## Computed distance to the site's neighbours and change in volume per atom for point defects in crystals that contain nickel

For 16 point defects in crystals that contain nickel, we calculated the distance to the site's neighbours and change in volume per atom with PET-OMat-S, using UPET 0.3.1. The results are collected in the table below.

| crystal | crystal structure | defect | mean distance to neighbours (Å) | change in volume (%) |
|---|---|---|---|---|
| NiPd2RuGe2 | P-4m2 | Fe-doped, cell of 24 atoms | 2.90 | -0.4 |
| ThNi | Pnma | Mn-doped, cell of 32 atoms | 2.90 | 0.0 |
| MnFe2Ni5Pt4 | P4mm | 20% Au | 2.71 | 5.8 |
| Ni2Ge | P6_3/mmc | 16.7% Cd | 2.64 | 2.8 |
| MnFe2Ni6Pt3 | Pmm2 | 16.7% Li | 2.62 | 0.3 |
| TiNiPt2Si4 | Pm | 12.5% Al | 2.60 | 0.9 |
| Fe5CoNi2Pt2 | Pmm2 | 10% Cu | 2.59 | -0.2 |
| Al4NiIr2Ru | R-3m | 25% Fe | 2.59 | -0.1 |
| FeCoNi | P3m1 | Pt-doped, cell of 27 atoms | 2.53 | -1.3 |
| Al3CoNi2 | P-3m1 | Zn-doped, cell of 36 atoms | 2.53 | 0.0 |
| NiSi | P2_13 | 12.5% Ga | 2.49 | 1.2 |
| CoNi3Si8 | C2/m | Zn-doped, cell of 36 atoms | 2.47 | 2.3 |
| CoNi2Si6 | Immm | 8.33% Ge | 2.38 | 1.6 |
| NiF2 | rutile | Fe-doped, cell of 24 atoms | 2.08 | 1.4 |
| NiCuO4 | Imma | Ga-doped, cell of 24 atoms | 2.00 | 1.7 |
| KNiF3 | cubic perovskite | Al-doped, cell of 30 atoms | 1.85 | -1.3 |

Within this table, the distance to the site's neighbours and the change in volume per atom show no clear relation.